### Table of films with (001) faces with density of states near the Fermi level and work function

What follows is a table of 13 films with (001) faces. The density of states near the Fermi level and work function in it were calculated at the r2SCAN level with GPAW. The crystal structures were relaxed beforehand with PBE, not with the method used for these values.

```json
[
  {"crystal": "AlCo(001)", "crystal structure": "P2_13", "film": "9.2 Å", "DOS within 0.2 eV of the Fermi level (states/eV per atom)": 1.0, "work function (eV)": 4.541},
  {"crystal": "Mo(001)", "crystal structure": "bcc", "film": "11.1 Å", "DOS within 0.2 eV of the Fermi level (states/eV per atom)": 0.9, "work function (eV)": 3.813},
  {"crystal": "W(001)", "crystal structure": "–", "film": "14 Å, W at the surface", "DOS within 0.2 eV of the Fermi level (states/eV per atom)": 0.7, "work function (eV)": 4.089},
  {"crystal": "RhGe(001)", "crystal structure": "Pnma", "film": "9.7 Å", "DOS within 0.2 eV of the Fermi level (states/eV per atom)": 0.5, "work function (eV)": 4.596},
  {"crystal": "Cu2Pt(001)", "crystal structure": "Immm", "film": "11.9 Å", "DOS within 0.2 eV of the Fermi level (states/eV per atom)": 0.5, "work function (eV)": 4.474},
  {"crystal": "S(001)", "crystal structure": "Cmmm", "film": "7.7 Å", "DOS within 0.2 eV of the Fermi level (states/eV per atom)": 0.4, "work function (eV)": 4.861},
  {"crystal": "V2B3(001)", "crystal structure": "Cmcm", "film": "10.4 Å", "DOS within 0.2 eV of the Fermi level (states/eV per atom)": 0.4, "work function (eV)": 4.758},
  {"crystal": "Al2Ga(001)", "crystal structure": "–", "film": "9 Å, Al at the surface", "DOS within 0.2 eV of the Fermi level (states/eV per atom)": 0.4, "work function (eV)": 4.027},
  {"crystal": "PdGe(001)", "crystal structure": "Pnma", "film": "12.7 Å", "DOS within 0.2 eV of the Fermi level (states/eV per atom)": 0.4, "work function (eV)": 4.576},
  {"crystal": "In(001)", "crystal structure": "fcc", "film": "14.4 Å", "DOS within 0.2 eV of the Fermi level (states/eV per atom)": 0.4, "work function (eV)": 4.042},
  {"crystal": "TiN(001)", "crystal structure": "rock salt", "film": "12.7 Å", "DOS within 0.2 eV of the Fermi level (states/eV per atom)": 0.4, "work function (eV)": 2.831},
  {"crystal": "Co2MoB4(001)", "crystal structure": "Immm", "film": "18.6 Å", "DOS within 0.2 eV of the Fermi level (states/eV per atom)": 0.3, "work function (eV)": 5.039},
  {"crystal": "YAs(001)", "crystal structure": "rock salt", "film": "17.5 Å", "DOS within 0.2 eV of the Fermi level (states/eV per atom)": 0.1, "work function (eV)": 4.089}
]
```

Sorting by work function doesn't put the density of states near the Fermi level values in any recognisable order for this table. If you sort by work function, Co2MoB4(001) comes out on top with 5.039 eV and TiN(001) at the bottom with 2.831 eV.